**Computed maximum atomic spin moment and band gap for a set of crystals of three elements**

For 13 crystals of three elements, the maximum atomic spin moment and band gap were calculated with HSE06 using VASP 6.6.1, and the results are given below. These calculations were performed on structures that had already been relaxed at the PBEsol level.

| crystal | structure | max. spin moment of an atom (μB) | band gap (eV) |
|---|---|---|---|
| Li2VSe2 | P-4m2 | 2.606 | 0.00 |
| ZrVSe4 | Pc | 1.777 | 0.00 |
| RbFeCl4 | P4/mmm | 3.999 | 2.65 |
| GdGaO3 | cubic perovskite | 6.855 | 4.04 |
| GdNbO4 | C2/c | 6.843 | 5.13 |
| KGdS2 | R-3m | 6.864 | 3.05 |
| GdSiO | R-3m | 6.848 | 1.12 |
| ZnCr2Se4 | spinel | 3.111 | 1.07 |
| SmSbTe | P4/nmm | 5.035 | 0.00 |
| BaFeO3 | cubic perovskite | 3.717 | 0.00 |
| TaCrSe4 | Cmmm | 3.059 | 0.00 |
| TiMnS4 | P2_1/c | 3.605 | 0.00 |
| Na2NiO2 | P-3m1 | 1.463 | 0.00 |

A tendency is seen for the maximum atomic spin moment to be larger where the band gap is larger. An exception to this tendency is ZnCr2Se4: its band gap is larger than that of SmSbTe (1.07 eV against 0.00 eV), yet its maximum atomic spin moment is smaller (3.111 μB against 5.035 μB). Likewise, a larger band gap is obtained for GdNbO4 than for KGdS2 (5.13 eV against 3.05 eV), while the maximum atomic spin moment of GdNbO4, at 6.843 μB, is smaller than the 6.864 μB computed for KGdS2. Averaged over the 4 crystals that contain gadolinium, the maximum atomic spin moment is 6.853 μB. For the other crystals the average is 3.152 μB. The maximum atomic spin moment ranges from 1.463 μB for Na2NiO2 to 6.864 μB for KGdS2.